For 8 films that contain manganese, the net spin moment per atom and density of states near the Fermi level were calculated with PBE using GPAW, and the results are collected in the following table.

| crystal | crystal structure | film | net moment per atom (μB) | DOS within 0.2 eV of the Fermi level (states/eV per atom) |
|---|---|---|---|---|
| Mn2In4Te3Se3(110) | – | 9 Å, Mn at the surface | 0.8 | 0.4 |
| MnBi(10-10) | NiAs type | 7.5 Å | 1.8 | 0.5 |
| MnCrTe2(11-20) | P-3m1 | 8.4 Å | 1.9 | 0.6 |
| MnGa(110) | P4/mmm | 11.5 Å | 1.4 | 0.7 |
| BaMnCoAs2(100) | I-4m2 | 4.0 Å | 0.8 | 0.7 |
| NbMnGe4(100) | C2/m | 4.2 Å | 0.5 | 0.7 |
| MnNiP(010) | Pnma | 6.9 Å | 1.0 | 0.8 |
| MnNi2Mo(001) | – | 11 Å, Mn at the surface | 1.1 | 1.2 |

At 1.9 μB, the net spin moment per atom of MnCrTe2(11-20) is largest among these crystals, and at 0.5 μB, that of NbMnGe4(100) is smallest. Neither a rising nor a falling tendency of the density of states near the Fermi level with the net spin moment per atom can be made out in these data.